Computed maximum atomic spin moment, outward shift of the neighbours and maximum gap near the Fermi level for titanium vacancies in crystals that contain oxygen

The table lists the maximum atomic spin moment, outward shift of the neighbours and maximum gap near the Fermi level of 9 titanium vacancies in crystals that contain oxygen, calculated with PBEsol in VASP.

<table>
<tr><th>crystal</th><th>crystal structure</th><th>defect</th><th>max. spin moment of an atom (μB)</th><th>mean outward shift of neighbours (Å)</th><th>max. gap near the Fermi level (eV)</th></tr>
<tr><td>MgTi2CdO6</td><td>R3</td><td>Ti vacancy (site 2 of 2), cell of 39 atoms</td><td>0.541</td><td>0.259</td><td>2.810</td></tr>
<tr><td>MgTiO3</td><td>R-3</td><td>Ti vacancy, cell of 39 atoms</td><td>0.574</td><td>0.235</td><td>2.726</td></tr>
<tr><td>Ba2TiO4</td><td>I4/mmm</td><td>Ti vacancy, cell of 34 atoms</td><td>0.482</td><td>0.245</td><td>2.596</td></tr>
<tr><td>Ba2SrTi3O9</td><td>Amm2</td><td>Ti vacancy (site 1 of 3), cell of 29 atoms</td><td>0.370</td><td>0.151</td><td>2.393</td></tr>
<tr><td>SrTiO3</td><td>R3m</td><td>Ti vacancy, cell of 34 atoms</td><td>0.376</td><td>0.112</td><td>2.357</td></tr>
<tr><td>TiO2</td><td>P6_422</td><td>Ti vacancy, cell of 26 atoms</td><td>0.374</td><td>−0.025</td><td>2.171</td></tr>
<tr><td>ZrHfTi2O8</td><td>I-4m2</td><td>Ti vacancy (site 2 of 2), cell of 35 atoms</td><td>0.618</td><td>0.202</td><td>2.052</td></tr>
<tr><td>SrCaTi2O6</td><td>I-42m</td><td>Ti vacancy, cell of 39 atoms</td><td>0.362</td><td>0.085</td><td>1.974</td></tr>
<tr><td>HfTi3O8</td><td>Cm</td><td>Ti vacancy (site 1 of 3), cell of 35 atoms</td><td>0.562</td><td>0.141</td><td>1.494</td></tr>
</table>

A larger outward shift of the neighbours tended to go with a larger maximum gap near the Fermi level. One exception was the Ti vacancy in HfTi3O8: its outward shift of the neighbours was larger than that of the Ti vacancy in TiO2 (0.141 Å against −0.025 Å), yet its maximum gap near the Fermi level was smaller (1.494 eV against 2.171 eV). For outward shift of the neighbours, the extremes were the Ti vacancy in MgTi2CdO6 at 0.259 Å and the Ti vacancy in TiO2 at −0.025 Å.